## Computed data for cadmium interstitials: maximum shift of a host atom and gap between filled and empty levels

We calculated the maximum shift of a host atom and gap between filled and empty levels of 9 cadmium interstitials with r2SCAN in the unnamed code. The table collects the results.

```
crystal	crystal structure	defect	max. shift of a host atom (Å)	gap between filled and empty levels (eV)
Zn3Cd4SeS6	R3m	Cd interstitial, cell of 43 atoms	2.19	1.19
Cd5HgSe5S	R3	Cd interstitial, cell of 25 atoms	2.68	0.90
Cd3Hg3Te5S	Cm	Cd interstitial, cell of 37 atoms	3.07	0.50
Cd5Hg2Te6Se	Imm2	Cd interstitial, cell of 29 atoms	1.66	0.49
Zn2CdO3	Cmc2_1	Cd interstitial, cell of 25 atoms	1.97	0.45
CdTe	wurtzite	Cd interstitial, cell of 37 atoms	0.13	0.39
MgZnCdTe3	P3m1	Cd interstitial, cell of 25 atoms	0.13	0.22
Cd2SiGeO6	R3	Cd interstitial, cell of 41 atoms	0.38	0.07
Cd2SnO4	Pbam	Cd interstitial, cell of 29 atoms	0.34	0.00
```

Averaged over the 3 crystals that contain sulfur, the maximum shift of a host atom is 2.65 Å. The remaining crystals average 0.77 Å. Crystals with a larger maximum shift of a host atom tend to have a larger gap between filled and empty levels. Against this tendency, the Cd interstitial in Cd3Hg3Te5S has a larger maximum shift of a host atom than the Cd interstitial in Zn3Cd4SeS6 (3.07 Å and 2.19 Å) and still a smaller gap between filled and empty levels (0.50 eV and 1.19 eV). The same holds for the Cd interstitial in Cd2SiGeO6 and the Cd interstitial in CdTe: although the maximum shift of a host atom of the Cd interstitial in Cd2SiGeO6 (0.38 Å) is larger than that of the Cd interstitial in CdTe (0.13 Å), the gap between filled and empty levels of the Cd interstitial in Cd2SiGeO6 (0.07 eV) is smaller than that of the Cd interstitial in CdTe (0.39 eV).